Each row is one of 9 point defects in crystals that contain antimony. The columns give outward shift of the neighbours and maximum shift of a host atom. Every value was calculated with SevenNet-l3i5, using SevenNet.

| crystal | crystal structure | defect | mean outward shift of neighbours (Å) | max. shift of a host atom (Å) |
|---|---|---|---|---|
| Al4SbAs3 | Amm2 | As vacancy (site 1 of 2), cell of 31 atoms | −0.263 | 1.0 |
| Al6SbAs5 | P31m | Al-on-As antisite (site 1 of 2), cell of 36 atoms | 0.104 | 0.2 |
| SnBiSbTe4 | – | Sn-on-Bi antisite, sheet, cell of 28 atoms | −0.016 | 0.2 |
| AlGa4Sb5 | Imm2 | Al-on-Ga antisite (site 1 of 2), cell of 30 atoms | 0.016 | 0.0 |
| RuSb2 | Pnnm | Ru vacancy, cell of 23 atoms | −0.065 | 0.1 |
| Al2In4Sb3As3 | Cm | As vacancy (site 2 of 3), cell of 23 atoms | 0.234 | 1.0 |
| GeSb2Te2Se2 | R-3m | Se-on-Te antisite, cell of 28 atoms | −0.050 | 0.4 |
| Ga2InSb2As | P3m1 | As-on-Ga antisite (next to 4 Sb), cell of 24 atoms | 0.063 | 0.2 |
| Ge2BiSb3Te8 | P1 | Bi-on-Sb antisite (next to 3 Sb and 3 Te), cell of 28 atoms | 0.044 | 0.1 |

In this set, the outward shift of the neighbours does not follow the maximum shift of a host atom in any clear way. No crystal here exceeds the As vacancy in Al2In4Sb3As3 in outward shift of the neighbours, at 0.234 Å. None falls below the As vacancy in Al4SbAs3, at −0.263 Å.